For 13 crystals of space group P-62m I ran PET-MAD-S 1.6 calculations in UPET. The table shows the resulting longitudinal speed of sound, density and volume per atom. The mean atomic mass isn't a calculated result. It follows directly from the formula.

| crystal | mean atomic mass (u) | longitudinal speed of sound (km/s) | density (g/cm³) | volume per atom (Å³) |
|---|---|---|---|---|
| TaNb4VN6 | 57.3 | 7.8 | 9.00 | 10.58 |
| Hf3Ti2MoN6 | 67.6 | 6.9 | 10.70 | 10.49 |
| Hf3TiMo2N6 | 71.6 | 6.7 | 11.30 | 10.52 |
| TaN | 97.5 | 6.0 | 14.13 | 11.45 |
| Hf5SnC6 | 90.3 | 5.5 | 10.01 | 14.97 |
| Ca3Ag3AsP2 | 64.5 | 4.9 | 5.26 | 20.39 |
| NaScAg2P2 | 57.6 | 4.7 | 5.23 | 18.30 |
| Sc6VTe2 | 64.0 | 4.7 | 4.70 | 22.62 |
| Li5Zn | 16.7 | 4.7 | 1.58 | 17.52 |
| TaP | 106.0 | 4.6 | 9.79 | 17.98 |
| Ca3Ag3SbP2 | 69.7 | 4.5 | 5.36 | 21.61 |
| TaAs | 127.9 | 4.0 | 10.59 | 20.06 |
| LaGaPt | 134.6 | 3.4 | 10.17 | 21.97 |

- The longitudinal speed of sound ranges from 3.4 km/s for LaGaPt up to 7.8 km/s for TaNb4VN6.
- I see a tendency for a larger volume per atom to come with a lower longitudinal speed of sound, with a few entries that don't follow it.
- It doesn't hold for every pair. For Sc6VTe2 I get a volume per atom of 22.62 Å³ and a longitudinal speed of sound of 4.7 km/s, for TaAs a volume per atom of 20.06 Å³ and a longitudinal speed of sound of 4.0 km/s, so Sc6VTe2 has the larger volume per atom but its longitudinal speed of sound is higher.
- A further case is Ca3Ag3AsP2 against TaP. Although Ca3Ag3AsP2 has the larger volume per atom (20.39 Å³ vs. 17.98 Å³), the longitudinal speed of sound of Ca3Ag3AsP2 is higher than that of TaP, 4.9 km/s vs. 4.6 km/s.
- Going down the group (TaN 6.0 km/s, TaP 4.6 km/s, TaAs 4.0 km/s), the longitudinal speed of sound falls at every step.
- The mean longitudinal speed of sound is 6.8 km/s among the 4 crystals that contain nitrogen, against 4.6 km/s among those that don't.